The table below lists the mean nearest-neighbour distance and formation energy of 16 crystals that contain zinc, calculated with revPBE+D3(BJ) in CP2K 2026.2.

```
crystal              mean nearest-neighbour distance (Å)  formation energy (eV/atom)
K4ZnAsP (R3m)                                      2.859                     -0.3833
Zn2GeP2Cl2 (C2)                                    2.314                     -0.2828
Cs4ZnAsP (R3m)                                     3.075                     -0.3214
Zn4CdSe4S (Imm2)                                   2.432                     -0.6573
Rb4ZnAsP (R3m)                                     2.968                     -0.3354
ZnTe (wurtzite)                                    2.625                     -0.4424
ZnAg (CsCl type)                                   2.685                     -0.0678
Zn5TeSe4 (I-4m2)                                   2.467                     -0.5766
ZnAg (P4/mmm)                                      2.686                     -0.0618
Zn5CdSeS5 (P3m1)                                   2.344                     -0.8333
Zn3CdO4 (Pm)                                       2.008                     -1.2022
ZnCdTe2 (I-42d)                                    2.676                     -0.3179
Zn2HgTe2Se (I-4m2)                                 2.590                     -0.3704
Zn2As2O7 (C2/m)                                    1.773                     -1.0513
MgZn4O5 (R3m)                                      1.989                     -1.5683
ZnCd3Hg2Se5S (P3m1)                                2.582                     -0.4160
```

The mean nearest-neighbour distance is largest for Cs4ZnAsP (3.075 Å) and smallest for Zn2As2O7 (1.773 Å). For most of the crystals, a larger mean nearest-neighbour distance goes together with a higher formation energy.

One departure from the trend involves ZnTe and Zn2GeP2Cl2: ZnTe has the larger mean nearest-neighbour distance of the two (2.625 Å versus 2.314 Å) but the lower formation energy (-0.4424 eV/atom versus -0.2828 eV/atom). Another departure concerns K4ZnAsP, whose mean nearest-neighbour distance of 2.859 Å exceeds the 2.676 Å of ZnCdTe2, while its formation energy of -0.3833 eV/atom is lower than the -0.3179 eV/atom obtained for ZnCdTe2. The mean nearest-neighbour distance increases with each step down the group, as seen in the series K4ZnAsP 2.859 Å, Rb4ZnAsP 2.968 Å, Cs4ZnAsP 3.075 Å.